## Lattice parameter b, volume per atom and lattice parameter c of crystals of space group Cmm2 that contain sulfur

This table holds calculated lattice parameter b, volume per atom and lattice parameter c for 9 crystals of space group Cmm2 that contain sulfur. The method was MACE-MPA-0, and the program was MACE.

| crystal | b (Å) | volume per atom (Å³) | c (Å) |
|---|---|---|---|
| Rb2K2SeS4 | 9.61 | 34.065 | 6.772 |
| CdHg3Te2S2 | 8.94 | 31.804 | 6.376 |
| TaAu3Te2S2 | 8.85 | 28.438 | 6.090 |
| MgCd3Se2S2 | 8.55 | 27.429 | 6.044 |
| SiGeSn2S8 | 8.50 | 21.717 | 7.234 |
| Ti2TaVS8 | 8.32 | 19.361 | 6.767 |
| NbCu3Se2S2 | 8.14 | 22.446 | 5.640 |
| MgZn3Se2S2 | 8.01 | 22.718 | 5.676 |
| Cu3AsSe2S2 | 7.74 | 20.388 | 5.502 |

As a rule, though not in every case, the crystals with a larger lattice parameter b also have a larger volume per atom. The tendency fails for SiGeSn2S8 and MgZn3Se2S2: lattice parameter b 8.50 Å against 8.01 Å, volume per atom 21.717 Å³ against 22.718 Å³. The crystal with the larger lattice parameter b, SiGeSn2S8, has the smaller volume per atom. Rb2K2SeS4 has the largest volume per atom in the table, 34.065 Å³. The smallest belongs to Ti2TaVS8, with 19.361 Å³.